Density of states near the Fermi level, outward shift of the neighbours and maximum shift of a host atom computed for point defects in crystals that contain rhenium

The table listed the density of states near the Fermi level, outward shift of the neighbours and maximum shift of a host atom of 7 point defects in crystals that contain rhenium, calculated with PBE in the unnamed code.

| crystal | crystal structure | defect | DOS within 0.4 eV of the Fermi level (states/eV per atom) | mean outward shift of neighbours (Å) | max. shift of a host atom (Å) |
|---|---|---|---|---|---|
| ReMoO6 | P4mm | O vacancy (next to 1 Mo and 1 Re), cell of 31 atoms | 0.22 | 0.2 | 0.3 |
| Re7B3 | P6_3mc | Re vacancy (site 1 of 3), cell of 39 atoms | 0.51 | -0.1 | 0.1 |
| Re2C | P6_3/mmc | Re vacancy, cell of 23 atoms | 0.39 | 0.0 | 0.1 |
| NbReSi | P-62m | Si vacancy (6-fold site), cell of 26 atoms | 0.41 | -0.1 | 0.1 |
| ReMoTe2S2 | Imm2 | Te vacancy (next to 2 Mo and 1 Re), cell of 23 atoms | 0.38 | 0.1 | 0.1 |
| TiReSi | P-62m | Re-on-Si antisite (6-fold site), cell of 27 atoms | 0.39 | 0.1 | 0.1 |
| Mn5Pt2Re | P4/mmm | Pt vacancy (next to 12 Mn), cell of 31 atoms | 0.92 | 0.0 | 0.1 |

The crystals with the larger outward shift of the neighbours generally had the lower density of states near the Fermi level. The tendency did not hold for the Pt vacancy in Mn5Pt2Re and the Si vacancy in NbReSi. With a larger outward shift of the neighbours (0.0 Å against -0.1 Å), the Pt vacancy in Mn5Pt2Re nevertheless had the higher density of states near the Fermi level of the two (0.92 states/eV per atom against 0.41 states/eV per atom). The Pt vacancy in Mn5Pt2Re showed the highest density of states near the Fermi level in the table (0.92 states/eV per atom), while the lowest density of states near the Fermi level, 0.22 states/eV per atom, was found for the O vacancy in ReMoO6.